The 17 sheets that contain sulfur in the table come with their minimum direct gap and ionisation energy. These are optB88-vdW results from CP2K. We did not relax the structures again here. They had already been relaxed with PBE+D3(BJ).

| crystal | form | minimum direct gap (eV) | ionisation energy (eV) |
|---|---|---|---|
| ZrHfSn2S8 | single layer | 1.6 | 6.84 |
| ZrHfS4 | 2 layers | 1.1 | 6.75 |
| TiSn2S6 | single layer | 0.9 | 6.71 |
| PtS2 | single layer | 1.9 | 6.53 |
| InS | parallel, S over S | 1.5 | 6.51 |
| PtSn2Se2S4 | single layer | 1.7 | 6.49 |
| HfTiS4 | 2 layers | 0.4 | 6.37 |
| TiWMoS6 | single layer | 0.3 | 6.33 |
| Hf3SeS5 | 2 layers | 1.1 | 6.33 |
| BiSbS3 | 2 layers | 0.8 | 6.25 |
| MoTeS | 2 layers | 1.4 | 6.09 |
| WMo2S6 | single layer | 1.8 | 6.06 |
| In3Se2S | 2 layers | 1.1 | 6.04 |
| W2MoS6 | single layer | 1.9 | 5.98 |
| WS2 | single layer | 1.9 | 5.93 |
| Hf2Se3S | 2 layers | 0.7 | 5.91 |
| BiSbTe2S | turned 180°, Te over Sb | 0.7 | 5.15 |

The ionisation energy does not follow the minimum direct gap in any obvious way. Among the entries, 3 contain titanium. Their minimum direct gap averages 0.5 eV, while the other crystals average 1.4 eV.